Crystals of space group Amm2: density of states near the Fermi level and net spin moment per atom

For 6 crystals of space group Amm2 we calculated density of states near the Fermi level and net spin moment per atom with LAK, using VASP 6.6.1, and collected the results in the table. The crystal structures had been relaxed with PBE before these calculations. Unlike the other columns, the mean atomic mass comes from the formula and was not calculated.

```
crystal    mean atomic mass (u)  DOS within 0.2 eV of the Fermi level (states/eV per atom)  net moment per atom (μB)
VMoO5                      32.4                                                      0.200                     0.121
NbMoO5                     38.4                                                      0.115                     0.139
MgMn5Ir2                   85.4                                                      0.693                     2.461
CaMn5Ir2                   87.4                                                      0.562                     2.621
Mn5ZnIr2                   90.6                                                      0.721                     2.392
Co2Pt4Ge3                 124.0                                                      0.330                     0.307
```

There is a tendency for the net spin moment per atom to be larger in crystals whose density of states near the Fermi level is higher. Compare Mn5ZnIr2 with CaMn5Ir2. With 0.721 states/eV per atom, Mn5ZnIr2 has a higher density of states near the Fermi level than CaMn5Ir2 (0.562 states/eV per atom), and still its net spin moment per atom of 2.392 μB is smaller than that of CaMn5Ir2, which is 2.621 μB.